I calculated volume per atom, density of states near the Fermi level and density for 7 crystals of four elements with rev-vdW-DF2, using Quantum ESPRESSO. The results are collected in the table below. I derived the mean atomic mass from each formula. It is not a calculated result.

```
crystal     structure  volume per atom (Å³)  DOS within 0.2 eV of the Fermi level (states/eV per atom)  density (g/cm³)  mean atomic mass (u)
CdCuH2F2         Cmmm                 11.03                                                        0.2              5.4                 35.99
Al2In2AsN3       P3m1                 15.98                                                        0.1              5.2                 50.07
Si3Ge2PbC2       P3m1                 16.53                                                        0.2              5.8                 57.59
Mg2CdGeS4          Cm                 19.02                                                        0.0              3.9                 45.24
AlAuTeSe       P4/nmm                 23.39                                                        0.2              7.6                107.63
Ge2SnPb2C        P3m1                 25.34                                                        0.4              7.5                115.06
AuPb2SbTe5       P3m1                 31.19                                                        0.7              8.1                152.35
```

On the whole, a higher mean atomic mass goes with a larger volume per atom in this table. An exception is Al2In2AsN3: its mean atomic mass (50.07 u) is higher than that of Mg2CdGeS4 (45.24 u), yet its volume per atom (15.98 Å³) is smaller than that of Mg2CdGeS4 (19.02 Å³). The mean volume per atom is 24.35 Å³ for the 3 crystals that contain lead and 17.36 Å³ for those that do not.